Band gap, density and lattice parameter a of crystals of space group P-4m2 that contain phosphorus

Below are band gap, density and lattice parameter a for 8 crystals of space group P-4m2 that contain phosphorus. All values come from SCAN calculations run in VASP 6.6.1.

| crystal | band gap (eV) | density (g/cm³) | a (Å) |
|---|---|---|---|
| InAuP2 | 0.000 | 7.03 | 4.416 |
| In2PN | 0.000 | 5.66 | 3.862 |
| Ga2AsP | 1.363 | 4.75 | 3.929 |
| GaInP2 | 1.273 | 4.50 | 3.986 |
| AlIn5P6 | 1.326 | 4.43 | 4.114 |
| Ga3InP4 | 1.662 | 4.33 | 3.918 |
| GaBP2 | 0.653 | 3.80 | 3.479 |
| GaAlP2 | 1.865 | 3.24 | 3.863 |

The mean band gap is 1.363 eV among the 5 crystals that contain gallium and 0.442 eV among the others. A larger band gap tends to come with a lower density. Ga2AsP and GaBP2 go against this. Ga2AsP has the larger band gap (1.363 eV against 0.653 eV), yet its density, 4.75 g/cm³, is higher than that of GaBP2, 3.80 g/cm³.